For 8 crystals that contain bismuth I computed the Debye temperature, elastic constant C12, elastic constant C13 and elastic constant C33 with CHGNet 0.3.0. The calculations were carried out in the chgnet package, and the table summarizes the results.

```
crystal	elastic Debye temperature (K)	C12 (GPa)	C13 (GPa)	C33 (GPa)
Li2NbBiO6 (R3)	440.06	46	70.5	165.9
Bi2TeO2 (I4/mmm)	113.73	71	54.0	86.3
LaScFeBiO6 (R3)	361.59	105	64.5	99.6
InFe2BiO6 (R3)	350.97	90	60.2	116.3
LaScAlBiO6 (R3)	412.34	114	86.6	210.2
ScFeBi2O6 (R3)	314.83	85	50.7	104.5
TiAl2BiO6 (R3)	402.46	86	60.5	183.9
Ba2VBiO6 (P4/mmm)	364.72	70	45.5	194.8
```

In this set, the Debye temperature is highest for Li2NbBiO6 and lowest for Bi2TeO2, at 440.06 K and 113.73 K respectively. As a rule, though not without exception, a crystal with a higher Debye temperature also has a higher elastic constant C33 here.

The trend breaks down for Li2NbBiO6 relative to Ba2VBiO6. Its Debye temperature is higher, at 440.06 K against 364.72 K, but its elastic constant C33 is lower, at 165.9 GPa against 194.8 GPa. With Debye temperatures of 361.59 K and 364.72 K, LaScFeBiO6 and Ba2VBiO6 are almost alike in this respect. Their elastic constants C33, however, are distinctly different: 99.6 GPa and 194.8 GPa.